Crystals of three elements: calculated band gaps

The table below lists the band gaps of 14 crystals of three elements, calculated with r2SCAN+rVV10 in the unnamed code. No calculation is behind the mean atomic mass. It is fixed by the formula.

| crystal | structure | mean atomic mass (u) | band gap (eV) |
|---|---|---|---|
| MgAl2O4 | spinel | 20.32 | 6.19 |
| MgO2H2 | P-3m1 | 11.66 | 5.25 |
| BaTiO3 | R3m | 46.64 | 2.74 |
| CsCdCl3 | cubic perovskite | 70.33 | 2.51 |
| CsPbCl3 | cubic perovskite | 89.29 | 2.31 |
| BaTiO3 | cubic perovskite | 46.64 | 2.19 |
| TlMnCl3 | Pm-3m | 73.13 | 2.09 |
| HgGeCl4 | I-4 | 69.17 | 1.97 |
| K2NiO2 | I4/mmm | 33.78 | 1.54 |
| WSeS | P-3m1 | 98.29 | 0.98 |
| HgCr2O4 | spinel | 52.65 | 0.74 |
| SrHfN2 | R-3m | 73.53 | 0.59 |
| CsSnBr3 | Pm-3m | 98.27 | 0.46 |
| GeSb4Te7 | P-3m1 | 121.07 | 0.36 |

At the top of the band gap range sits MgAl2O4 with 6.19 eV. At the bottom is GeSb4Te7 with 0.36 eV. Crystals with a higher mean atomic mass mostly have a smaller band gap, though not in every case. Against the tendency, CsCdCl3 shows a higher mean atomic mass than K2NiO2 (70.33 u vs. 33.78 u), while its band gap is larger (2.51 eV vs. 1.54 eV). Mean band gap: 3.11 eV for the 6 crystals that contain oxygen, 1.41 eV for all others.